**Crystals of space group P4/mmm that contain ruthenium: calculated density, density of states near the Fermi level and volume per atom**

Calculations with LAK, run in VASP, gave the density, density of states near the Fermi level and volume per atom of 7 crystals of space group P4/mmm that contain ruthenium, which are listed in the table. The mean atomic mass in the table was not a result of the calculations but followed from the formula of each crystal.

| crystal | density (g/cm³) | DOS within 0.2 eV of the Fermi level (states/eV per atom) | mean atomic mass (u) | volume per atom (Å³) |
|---|---|---|---|---|
| NiRuSi4 | 5.323 | 0.362 | 45.4 | 14.15 |
| BaSrRu2O6 | 6.657 | 0.260 | 52.3 | 13.05 |
| Al2NiRu | 6.854 | 0.327 | 53.4 | 12.94 |
| Al2CoRu | 7.017 | 0.432 | 53.5 | 12.66 |
| NbCo2Ru | 9.665 | 0.872 | 78.0 | 13.39 |
| TaCo2Ru | 12.533 | 0.844 | 100.0 | 13.24 |
| NbPtRu2 | 13.278 | 0.713 | 122.5 | 15.32 |

A higher density tended to go with a higher density of states near the Fermi level in this set. Against this tendency, NbPtRu2 had a higher density than NbCo2Ru (13.278 g/cm³ against 9.665 g/cm³) but a density of states near the Fermi level that was lower (0.713 states/eV per atom against 0.872 states/eV per atom).